Here are 7 crystals that contain magnesium, each with its refractive index, birefringence, band gap and volume per atom as calculated with r2SCAN in the unnamed code.

<table>
<tr><th>crystal</th><th>long-wavelength refractive index</th><th>birefringence, extraordinary less ordinary index</th><th>band gap (eV)</th><th>volume per atom (Å³)</th></tr>
<tr><td>MgCO3 (R-3c)</td><td>1.63</td><td>-0.177</td><td>5.82</td><td>9.277</td></tr>
<tr><td>MgHfO3 (R-3)</td><td>1.93</td><td>-0.136</td><td>5.62</td><td>11.462</td></tr>
<tr><td>MgHfAl2O6 (R3)</td><td>1.88</td><td>-0.044</td><td>5.86</td><td>9.703</td></tr>
<tr><td>MgSe (zinc blende)</td><td>2.06</td><td>0.000</td><td>3.33</td><td>26.291</td></tr>
<tr><td>MgTe (rock salt)</td><td>2.74</td><td>0.000</td><td>0.99</td><td>26.321</td></tr>
<tr><td>MgSe (rock salt)</td><td>2.40</td><td>0.000</td><td>2.48</td><td>20.482</td></tr>
<tr><td>MgZn3SiSnO8 (R3m)</td><td>1.96</td><td>0.019</td><td>2.30</td><td>10.569</td></tr>
</table>

The largest band gap belongs to MgHfAl2O6 (5.86 eV), the smallest band gap to MgTe (0.99 eV). The band gap mostly goes down as the refractive index goes up. Compare MgHfAl2O6 and MgCO3. The refractive index is 1.88 for MgHfAl2O6 and 1.63 for MgCO3, so MgHfAl2O6 has the higher refractive index. Still, its band gap of 5.86 eV is larger than the 5.82 eV of MgCO3.